### Table of Debye temperature, Poisson's ratio, maximum zone-centre phonon frequency without LO shift and minimum optical phonon frequency for crystals that contain tungsten

The table below lists the Debye temperature, Poisson's ratio, maximum zone-centre phonon frequency without LO shift and minimum optical phonon frequency of 11 crystals that contain tungsten, calculated with PET-OMAD-S in UPET 0.3.1.

```
crystal        structure  elastic Debye temperature (K)  Poisson's ratio  max. phonon at Γ, no LO shift (cm⁻¹)  min. optical phonon at Γ (cm⁻¹)
MgW2         cubic Laves                         334.91            0.294                                250.68                            109.3
MgWSe4              P2/c                         199.39            0.351                                264.36                             34.1
Ta2W2Si5Ge3           Pm                         485.25            0.207                                356.26                            111.4
NbAl7Rh3W           P312                         400.74            0.318                                377.91                             77.4
PdWSi                 Cm                         326.55            0.361                                416.25                             47.5
Ta2NbW2C5           C2/m                         470.29            0.315                                690.46                             25.4
HfWO4                 Pc                         430.64            0.337                                698.24                            125.5
HfWO4               P2_1                         469.74            0.311                                740.96                            108.4
RbW2O6             Fm-3m                         583.13            0.248                                912.42                            164.6
WSb2O6              Aea2                         318.16            0.286                                981.53                             41.1
WSeO6               P4mm                         481.70            0.228                                984.66                           -175.0
```

The highest Poisson's ratio in the table belongs to PdWSi and the lowest Poisson's ratio to Ta2W2Si5Ge3. In most cases, the crystals whose Poisson's ratio is higher are those whose Debye temperature is lower. One exception is HfWO4 (Pc), whose Poisson's ratio of 0.337 is higher than the 0.286 of WSb2O6, whilst its Debye temperature, 430.64 K, is higher than 318.16 K. Comparing Ta2NbW2C5 with MgW2 gives another case of this kind. Of the two, Ta2NbW2C5 has the higher Poisson's ratio (0.315, compared with 0.294), yet its Debye temperature (470.29 K) is higher than that of MgW2 (334.91 K). Look for negative values among the phonon frequencies below. Each one marks an imaginary frequency, and this means the structure is not stable as it stands. Calculations of this kind do not tell us whether all of these crystals can be made. Some of them exist only on paper.